The table below lists the defect formation energy, outward shift of the neighbours and maximum shift of a host atom of 10 point defects in crystals that contain antimony, all calculated at the PBE+D3(BJ) level with Quantum ESPRESSO.

```
crystal     crystal structure                                             defect  defect formation energy (eV)  mean outward shift of neighbours (Å)  max. shift of a host atom (Å)
Bi3SbTe6                  R3m  Bi-on-Te antisite (site 4 of 6), cell of 30 atoms                         0.746                                  -0.1                           0.07
BiSbTe2Se                 R3m                Sb-on-Se antisite, cell of 35 atoms                         0.876                                   0.0                           0.08
In2BiSb                  P4mm                In-on-Sb antisite, cell of 32 atoms                         0.391                                  -0.1                           0.10
LiSbBr4                  R-3m                Sb-on-Li antisite, cell of 24 atoms                         0.823                                   0.0                           0.11
Bi2SbTe3                 P3m1         Sb vacancy (site 2 of 2), cell of 35 atoms                         1.761                                  -0.1                           0.17
Bi5SbTe5Se               P3m1         Te vacancy (site 1 of 5), cell of 35 atoms                         1.716                                  -0.1                           0.17
BiSb3Te6                  R3m         Sb vacancy (site 2 of 3), cell of 29 atoms                         1.738                                   0.0                           0.18
AlCuSb2Te5               P3m1         Te vacancy (site 1 of 5), cell of 35 atoms                         2.458                                   0.1                           0.19
SbOF                     Pnma                        F vacancy, cell of 23 atoms                         4.366                                  -0.4                           0.37
BiSbTe3                  R-3m                       Bi vacancy, cell of 29 atoms                         2.309                                   0.0                           0.45
```

Of the crystals in the table, the Bi vacancy in BiSbTe3 has the largest maximum shift of a host atom, at 0.45 Å, and the Bi-on-Te antisite in Bi3SbTe6 the smallest, at 0.07 Å. There is a general tendency for the maximum shift of a host atom to be larger in those crystals whose defect formation energy is higher. Compare the Bi-on-Te antisite in Bi3SbTe6 with the In-on-Sb antisite in In2BiSb. With 0.746 eV against 0.391 eV, the Bi-on-Te antisite in Bi3SbTe6 has a higher defect formation energy, yet its maximum shift of a host atom of 0.07 Å is smaller than the 0.10 Å of the In-on-Sb antisite in In2BiSb.

All defects considered are neutral. Their energies are taken with respect to exchange of atoms with the pure elements.